Below are 8 point defects in crystals that contain cobalt. We calculated their maximum shift of a host atom, outward shift of the neighbours and density of states near the Fermi level with PBEsol, using VASP.

| crystal | crystal structure | defect | max. shift of a host atom (Å) | mean outward shift of neighbours (Å) | DOS within 0.4 eV of the Fermi level (states/eV per atom) |
|---|---|---|---|---|---|
| CoNiSi4 | P4/mmm | Co vacancy, cell of 23 atoms | 0.2 | −0.02 | 0.231 |
| CoMo15 | Pm-3m | Mo vacancy (site 2 of 4), cell of 31 atoms | 0.0 | −0.02 | 0.857 |
| TaNbCo6 | P-6m2 | Co vacancy (site 1 of 2), cell of 23 atoms | 0.1 | −0.01 | 1.136 |
| FeCo2Ni4Pt | P-4m2 | Co-on-Fe antisite, cell of 32 atoms | 0.0 | −0.01 | 1.153 |
| Co3PdSi4 | R3 | Pd-on-Si antisite (next to 6 Co, 1 Pd and 6 Si), cell of 32 atoms | 0.2 | 0.04 | 0.371 |
| CoNi2Si6 | P-3m1 | Si-on-Ni antisite, cell of 36 atoms | 0.1 | 0.10 | 0.263 |
| Al2CoRu | P4/mmm | Al-on-Ru antisite, cell of 32 atoms | 0.1 | 0.11 | 0.488 |
| CoNiGe4 | R-3m | Ge-on-Co antisite, cell of 24 atoms | 0.2 | 0.16 | 0.377 |

Crystals with a larger maximum shift of a host atom tend to have a lower density of states near the Fermi level. Take the Ge-on-Co antisite in CoNiGe4 and the Si-on-Ni antisite in CoNi2Si6. The maximum shift of a host atom of the Ge-on-Co antisite in CoNiGe4 is larger (0.2 Å vs. 0.1 Å), but its density of states near the Fermi level is higher (0.377 states/eV per atom vs. 0.263 states/eV per atom). This goes against the trend.